Values of elastic constant C11 and bulk modulus were calculated for 16 crystals that contain aluminium using rigid-ion Morse in LAMMPS and are tabulated here.

| crystal | structure | C11 (GPa) | bulk modulus (GPa) |
|---|---|---|---|
| Al2O3 | R-3c | 488.37 | 274.8 |
| ScAl3O6 | R3 | 441.94 | 248.8 |
| Al2O3 | R-3 | 477.71 | 237.2 |
| ZnAl2O4 | spinel | 292.97 | 227.5 |
| Al2NiO4 | spinel | 283.64 | 223.2 |
| MgZnAl4O8 | F-43m | 280.41 | 218.8 |
| ScAlO3 | R3c | 408.27 | 211.5 |
| MgAl2O4 | spinel | 268.09 | 210.5 |
| SrZrAl2O6 | P4/mmm | 263.47 | 206.2 |
| SrAl2SnO6 | P4/mmm | 238.94 | 195.7 |
| CaTiAl2O6 | P4/mmm | 241.79 | 195.6 |
| Ti2AlCuO6 | R3 | 356.48 | 188.2 |
| LiAlO2 | R-3m | 425.17 | 187.1 |
| Mg4ScAlO7 | P6_3/mmc | 220.90 | 152.5 |
| LiAlO2 | P4_12_12 | 119.62 | 126.3 |
| Sr3Al2O6 | I4/mmm | 157.95 | 120.0 |

Of the crystals in the table, Al2O3 (R-3c) has the highest bulk modulus, at 274.8 GPa, and Sr3Al2O6 has the lowest bulk modulus, at 120.0 GPa. There is a positive tendency: where the elastic constant C11 is higher, the bulk modulus is usually higher. The tendency does not hold for LiAlO2 (R-3m) and MgZnAl4O8. Although LiAlO2 (R-3m) has a higher elastic constant C11 (425.17 GPa against 280.41 GPa), its bulk modulus is lower (187.1 GPa against 218.8 GPa). Ti2AlCuO6 and MgAl2O4 also run against the tendency. The elastic constant C11 of Ti2AlCuO6 is higher, at 356.48 GPa compared with 268.09 GPa, but its bulk modulus, 188.2 GPa, is lower than that of MgAl2O4 (210.5 GPa).